# Change in volume per atom, substitution energy and distance to the site's neighbours for a set of hafnium-doped crystals

The change in volume per atom, substitution energy and distance to the site's neighbours listed here for 9 hafnium-doped crystals are calculated values. We obtained them with MACE-MPA-0 in MACE.

```
crystal,crystal structure,defect,change in volume (%),substitution energy (eV),mean distance to neighbours (Å)
LaAgPb5,P4/mmm,"Hf-doped, cell of 28 atoms",-1.51,2.77,3.43
CaBe2Ge2,P4/nmm,"Hf-doped, cell of 40 atoms",-1.80,1.30,3.05
YP5,P2_1/m,"Hf-doped, cell of 36 atoms",-2.60,1.16,2.83
LaLuO3,P3m1,"Hf-doped, cell of 30 atoms",-0.75,0.54,2.04
W3MoSi8,P2/m,"Hf-doped, cell of 24 atoms",1.55,0.48,2.68
ZrNi,Cmcm,"Hf-doped, cell of 24 atoms",-0.24,-0.14,2.70
NbMoCN,P3m1,"Hf-doped, cell of 36 atoms",0.89,-0.73,2.26
Ta2NbN3,P3,"Hf-doped, cell of 36 atoms",0.82,-1.12,2.07
MoN,P6_3mc,"Hf-doped, cell of 48 atoms",1.26,-1.77,2.20
```

The change in volume per atom ranges from −2.60 % for Hf-doped YP5 to 1.55 % for Hf-doped W3MoSi8. Across the table, a larger change in volume per atom tends to go with a lower substitution energy. Hf-doped W3MoSi8 and Hf-doped Ta2NbN3 are an example where the tendency fails: the change in volume per atom of Hf-doped W3MoSi8 is larger (1.55 % against 0.82 %), and still its substitution energy, 0.48 eV, is higher than the −1.12 eV found for Hf-doped Ta2NbN3. Averaging the change in volume per atom over the 3 crystals that contain molybdenum gives 1.23 %. The same average over the other crystals gives −1.01 %.

All defects are neutral, and their energies refer to atoms exchanged with the pure elements.